We report the densities of states near the Fermi level of 8 crystals of space group C2/m, calculated at the r2SCAN level with the unnamed plane-wave code. Geometry relaxation had been carried out with PBE before these calculations. Mean atomic mass is derived from composition, not from the calculations.

| crystal | mean atomic mass (u) | DOS within 0.2 eV of the Fermi level (states/eV per atom) |
|---|---|---|
| KYAg8 | 99.10 | 0.308 |
| TaNb4N5 | 62.26 | 0.369 |
| CsYCd8 | 112.11 | 0.435 |
| Hf4CdPt | 170.24 | 0.546 |
| HfVCr4C4 | 48.55 | 0.664 |
| ZrVCr4C4 | 39.82 | 0.673 |
| CsYMg8 | 41.63 | 0.760 |
| TiVCr4C4 | 35.48 | 0.875 |

Across the set, density of states near the Fermi level spans 0.308 states/eV per atom (KYAg8) to 0.875 states/eV per atom (TiVCr4C4). Where the mean atomic mass is higher, the density of states near the Fermi level is usually lower. Compared with KYAg8, Hf4CdPt has a higher mean atomic mass (170.24 u versus 99.10 u) and yet a higher density of states near the Fermi level (0.546 states/eV per atom versus 0.308 states/eV per atom). On average, density of states near the Fermi level is 0.737 states/eV per atom for the 3 crystals that contain vanadium and 0.484 states/eV per atom for the rest. Down the group in the series TiVCr4C4 0.875 states/eV per atom, ZrVCr4C4 0.673 states/eV per atom, HfVCr4C4 0.664 states/eV per atom, density of states near the Fermi level falls at each step.